Effective hole mass and minimum direct gap of crystals that contain zirconium: calculated values

The following table holds the effective hole mass and minimum direct gap of 12 crystals that contain zirconium. The values come from calculations in CP2K 2026.2 with PBE. The crystal structures were relaxed beforehand with r2SCAN. The mean atomic mass follows from the chemical formula and is not a result of the calculations.

```
crystal    structure  hole mass (mₑ)  mean atomic mass (u)  minimum direct gap (eV)
ZrAl2O5         Cmcm            1.16                  28.1                      5.0
ZrSiO4      I4_1/amd            2.31                  30.6                      4.9
ZrTi3O8         Immm            2.30                  30.2                      2.1
Ba2ZrHfO6      Fm-3m            1.15                  64.0                      3.3
BaZr2SnO6       Cmcm            0.68                  53.4                      2.6
CaZr2PbO6      I-42m            1.19                  52.6                      3.4
Zr3HfSe8          P1            0.34                  90.3                      0.8
Zr2Pb3O7      I4/mmm            0.52                  76.3                      2.0
ZrTiPb2O6       P4mm            0.53                  64.9                      2.9
ZrSi2GeO8       P3m1            1.80                  29.0                      4.1
Sr2ZrO4       I4/mmm            1.45                  47.2                      3.3
SrZrAl2O6      I-42m            1.00                  32.9                      2.9
```

Crystals with a larger minimum direct gap tend to have a lower mean atomic mass. Ba2ZrHfO6 and ZrTi3O8 depart from this tendency. The minimum direct gap of Ba2ZrHfO6 is larger (3.3 eV against 2.1 eV), but its mean atomic mass is higher (64.0 u against 30.2 u). Of all entries, ZrAl2O5 has the largest minimum direct gap (5.0 eV) and Zr3HfSe8 the smallest minimum direct gap (0.8 eV).